Crystals that contain sulfur, with calculated maximum atomic spin moments

For 12 crystals that contain sulfur we calculated the maximum atomic spin moments with WC, using SIESTA 5.4.2, and collected the results in the table below. The atomic positions and cell shapes were taken from a prior relaxation with PBE. No calculation went into the mean atomic mass. It is derived from the formula of each crystal. These results do not establish that every crystal in the set can be made, and some of them exist only on paper.

| crystal | structure | mean atomic mass (u) | max. spin moment of an atom (μB) |
|---|---|---|---|
| Zr2TiS6 | Immm | 46.96 | 0.3 |
| LaVSO2 | P4/mmm | 50.78 | 1.3 |
| VS | R-3m | 41.50 | 2.5 |
| MnFeCoS4 | Imma | 42.57 | 2.7 |
| CrAl3Cd2S8 | R-3m | 43.87 | 2.9 |
| LaFeSO2 | P4/mmm | 51.76 | 2.9 |
| CrAlCdS4 | Imma | 45.66 | 2.9 |
| Cr2CdS4 | spinel | 49.23 | 2.9 |
| ZnCr2S4 | spinel | 42.52 | 3.0 |
| VMnCoS4 | Imma | 41.86 | 3.7 |
| MnS | NiAs type | 43.50 | 3.9 |
| MnCu2SnS4 | I-42m | 53.62 | 4.2 |

The largest maximum atomic spin moment here is that of MnCu2SnS4, 4.2 μB, and the smallest is that of Zr2TiS6, 0.3 μB. We see no clear connection between the maximum atomic spin moment and the mean atomic mass of these crystals.